### Films that contain arsenic: electron affinity, band gap and ionisation energy

The values in the table are computed ones: the electron affinity, band gap and ionisation energy of 8 films that contain arsenic, from HSE06 runs in VASP. Before these calculations, the structures had already been relaxed with r2SCAN.

| crystal | crystal structure | film | electron affinity (eV) | band gap (eV) | ionisation energy (eV) |
|---|---|---|---|---|---|
| Al3Sb2As(010) | Imm2 | 6.4 Å | 4.80 | 0.82 | 5.620 |
| Al7As5N2(110) | – | 14 Å, N at the surface | 4.50 | 0.55 | 5.049 |
| AlGa2SbAs2(11-20) | P3m1 | 10.3 Å | 4.04 | 1.24 | 5.271 |
| KSn2AsBr2(11-20) | P-6m2 | 6.3 Å | 4.03 | 0.65 | 4.679 |
| AlTlAsP(11-20) | P3m1 | 8.2 Å | 3.92 | 1.56 | 5.476 |
| B5Sb2AsP2(11-20) | R3m | 3.4 Å | 3.86 | 2.02 | 5.884 |
| GaIn2SbAs2(010) | Cm | 8.6 Å | 3.58 | 1.56 | 5.137 |
| In3SbAsP(100) | Imm2 | 4.4 Å | 3.45 | 1.71 | 5.154 |

B5Sb2AsP2(11-20) has the largest band gap in the table, at 2.02 eV, and Al7As5N2(110) has the smallest band gap, at 0.55 eV. If you compare two crystals from the table, the one with the larger electron affinity usually has the smaller band gap. Compare Al3Sb2As(010) with Al7As5N2(110). Although Al3Sb2As(010) has a larger electron affinity (4.80 eV versus 4.50 eV), its band gap is larger (0.82 eV versus 0.55 eV).